### Crystals that contain hafnium: calculated minimum direct gap, formation energy and density

We calculated the minimum direct gap, formation energy and density of 18 crystals that contain hafnium with PBEsol, using VASP 6.6.1, and the results are collected in the following table.

```
crystal        structure  minimum direct gap (eV)  formation energy (eV/atom)  density (g/cm³)
HfRhAs      half-Heusler                     0.45                      −0.983             10.9
LiHfAlPd           F-43m                     1.33                      −0.623              8.6
Ba3HfPb2O9          Amm2                     0.37                      −2.347              8.3
BaZrHfPbO6           I-4                     3.42                      −3.022              8.3
La2HfPbO6            R-3                     2.59                      −3.018              7.9
ZrHfO4            P2_1/c                     3.68                      −3.562              7.4
Zr3HfO8            P-42m                     4.19                      −3.568              7.3
HfMoO5                C2                     1.95                      −2.646              6.9
ZrHf2GeO8             P2                     3.83                      −3.093              6.9
Zr2HfSiO8           Amm2                     3.53                      −3.186              6.8
CaHfO3              P4mm                     4.01                      −3.395              6.5
BaHf2PbS6         P4/mmm                     0.81                      −1.407              6.2
HfSi2SnO8          I-4m2                     2.87                      −2.762              6.2
LiScHf2O6           Pmm2                     3.49                      −3.196              6.2
RbCaHfNbO6         F-43m                     2.44                      −2.979              6.2
HfTiSi2O8          I-4m2                     2.78                      −3.104              5.6
ZrHfSi2Se8          C222                     0.56                      −0.604              5.1
MgHfAl4N6             Cm                     3.78                      −1.456              4.8
```

The highest formation energy in the table is that of ZrHfSi2Se8, at −0.604 eV/atom, whereas Zr3HfO8, at −3.568 eV/atom, has the lowest. In general, a higher formation energy is accompanied by a smaller minimum direct gap. Not all crystals follow this pattern. The formation energy is higher for MgHfAl4N6 (−1.456 eV/atom) than for HfTiSi2O8 (−3.104 eV/atom), whereas the minimum direct gap of MgHfAl4N6 (3.78 eV) is larger than that of HfTiSi2O8 (2.78 eV). Separating the 13 crystals that contain oxygen from the others gives mean values of the formation energy of −3.068 eV/atom and −1.015 eV/atom, respectively.

It should be kept in mind that not all of these crystals are necessarily synthesisable. The calculations do not address this, and some of the structures are purely hypothetical.